Calculated minimum direct gap, mean nearest-neighbour distance and ionisation energy of films that contain sulfur

I ran PBEsol calculations in VASP for 13 films that contain sulfur. The table gives the resulting minimum direct gap, mean nearest-neighbour distance and ionisation energy for each of them.

```
crystal             crystal structure    film  minimum direct gap (eV)  mean nearest-neighbour distance (Å)  ionisation energy (eV)
Na2CdSnS4(001)                  I-42m  13.1 Å                     0.72                                 2.56                    6.20
HfSO(001)                       P2_13  11.3 Å                     2.11                                 2.16                    5.06
BaZrS3(100)                      Pnma   7.1 Å                     1.57                                 2.55                    6.03
Zn3Se2S(100)                   Cmc2_1   5.9 Å                     2.49                                 2.35                    6.09
CaSO4(110)                      F-43m   6.0 Å                     5.27                                 1.60                    7.44
Zn2TeS(11-20)                    P3m1   4.0 Å                     2.94                                 2.32                    5.88
Ca2ZrSnS6(010)                 P2_1/c  10.5 Å                     0.92                                 2.51                    6.05
Ga4CdAs4S(11-20)                  R3m   8.0 Å                     1.33                                 2.41                    5.16
Zn2Cd3Se2S3(11-20)                R3m   4.1 Å                     2.19                                 2.36                    5.91
TiAg4S4(100)                    I-42m  11.8 Å                     0.91                                 2.36                    5.67
AlAgS2(110)                     I-42d   8.0 Å                     2.17                                 2.28                    6.05
Zn5TeSeS3(100)                   Imm2   3.9 Å                     1.78                                 2.30                    5.08
ZrHgS3(11-20)                    R-3c   9.9 Å                     1.03                                 2.41                    6.16
```

Of all entries, Na2CdSnS4(001) has the largest mean nearest-neighbour distance, at 2.56 Å, and CaSO4(110) the smallest, at 1.60 Å. On the whole, mean nearest-neighbour distance falls as minimum direct gap rises in this table, though not in every case. Not every pair fits. The mean nearest-neighbour distance of BaZrS3(100) is larger than that of TiAg4S4(100) (2.55 Å against 2.36 Å), although the minimum direct gap of BaZrS3(100) is larger (1.57 eV against 0.91 eV).